For 10 crystals of three elements, the effective hole mass and band gap were calculated with LDA using VASP and are given below. All calculations start from structures relaxed with PBEsol. Unlike the other columns, the mean atomic mass requires no calculation beyond the formula. With LDA, calculated band gaps tend to fall below the measured values.

\begin{tabular}{lrrrr}
\hline
crystal & structure & hole mass (mₑ) & mean atomic mass (u) & band gap (eV) \\
\hline
CaPbS2 & R-3m & 0.3 & 78 & 1.54 \\
ScAgS2 & R3m & 0.4 & 54 & 0.93 \\
Hf2CO6 & C2 & 2.8 & 52 & 3.90 \\
Al5As4P & Imm2 & 0.3 & 47 & 1.31 \\
ZrGeO4 & P2\_1/c & 1.9 & 38 & 2.53 \\
MgZnSe2 & P3m1 & 0.3 & 62 & 1.48 \\
ScTaO4 & Pnc2 & 2.4 & 48 & 3.51 \\
Mg3Zn2O5 & R-3m & 1.2 & 28 & 2.42 \\
Zn4Te3Se & P-43m & 0.2 & 90 & 0.94 \\
Ba3Y2O6 & I4/mmm & 1.4 & 62 & 2.53 \\
\hline
\end{tabular}

- Crystals with a larger band gap mostly have a larger effective hole mass as well.
- CaPbS2 does not follow this tendency: its band gap is larger than that of ScAgS2 (1.54 eV compared with 0.93 eV), yet its effective hole mass is smaller (0.3 mₑ compared with 0.4 mₑ).
- Of the crystals in the table, 5 contain oxygen. Their mean effective hole mass is 1.9 mₑ, while the others average 0.3 mₑ.